# Arsenic-doped crystals compared by density of states near the Fermi level and distance to the site's neighbours

For this exercise we calculated the density of states near the Fermi level and distance to the site's neighbours of 8 arsenic-doped crystals with PBEsol, using the unnamed code, and collected the results in the table.

```
crystal        crystal structure                      defect  DOS within 0.4 eV of the Fermi level (states/eV per atom)  mean distance to neighbours (Å)
Ti2SiGe                       Pm  As-doped, cell of 32 atoms                                                      0.596                             2.81
HfTiW2Si4                     Pm  As-doped, cell of 32 atoms                                                      0.531                             2.65
ZrTiSi4                     Amm2  As-doped, cell of 30 atoms                                                      0.320                             2.76
CdCu2SnTe2Se2               Fmm2  As-doped, cell of 32 atoms                                                      0.271                             2.46
Cu2GeS3                     Imm2  As-doped, cell of 30 atoms                                                      0.216                             2.33
Si3Ge4C3                     R3m  As-doped, cell of 30 atoms                                                      0.214                             2.14
W2MoSi6                     C2/m  As-doped, cell of 45 atoms                                                      0.144                             2.64
Si3Ge2C                       Cm  As-doped, cell of 36 atoms                                                      0.112                             2.41
```

The distance to the site's neighbours ranges from 2.14 Å for As-doped Si3Ge4C3 to 2.81 Å for As-doped Ti2SiGe. In most cases, the crystal with the larger distance to the site's neighbours also has the higher density of states near the Fermi level.

Compare As-doped W2MoSi6 with As-doped Cu2GeS3. Although As-doped W2MoSi6 has the larger distance to the site's neighbours of the two (2.64 Å against 2.33 Å), its density of states near the Fermi level of 0.144 states/eV per atom is lower than the 0.216 states/eV per atom of As-doped Cu2GeS3. The 3 crystals that contain titanium have a mean distance to the site's neighbours of 2.74 Å, the others one of 2.40 Å. Compare As-doped HfTiW2Si4 and As-doped W2MoSi6. The distance to the site's neighbours hardly differs (2.65 Å against 2.64 Å), while the density of states near the Fermi level differs clearly (0.531 states/eV per atom against 0.144 states/eV per atom).